Lattice parameter a and lattice parameter b for a set of crystals of space group P2/m that contain carbon

Below are the lattice parameter a and lattice parameter b of 12 crystals of space group P2/m that contain carbon. All values come from MACE-MPA-0 calculations run in MACE.

| crystal | a (Å) | b (Å) |
|---|---|---|
| ZrHf2C3 | 5.73 | 3.3070 |
| HfTaC2 | 5.59 | 3.2106 |
| TaNb7C8 | 5.51 | 3.1818 |
| ZrNb2Mo3C6 | 5.48 | 3.1506 |
| TiTaNb2C4 | 5.46 | 3.1489 |
| Ta3NbC2 | 5.44 | 3.1313 |
| TiTaC2 | 5.40 | 3.1115 |
| TiTa2VC4 | 5.36 | 3.0848 |
| TaVC2 | 5.32 | 3.0632 |
| Li3AuB4C4 | 4.76 | 2.7636 |
| CaAl2C2 | 4.10 | 3.2600 |
| CaGa2C2 | 4.09 | 3.3480 |

For the lattice parameter a, the range runs from 4.09 Å for CaGa2C2 up to 5.73 Å for ZrHf2C3. We see no clear link between the lattice parameter a and the lattice parameter b for these crystals. The 7 crystals that contain tantalum have a mean lattice parameter a of 5.44 Å, compared with 4.83 Å for the others.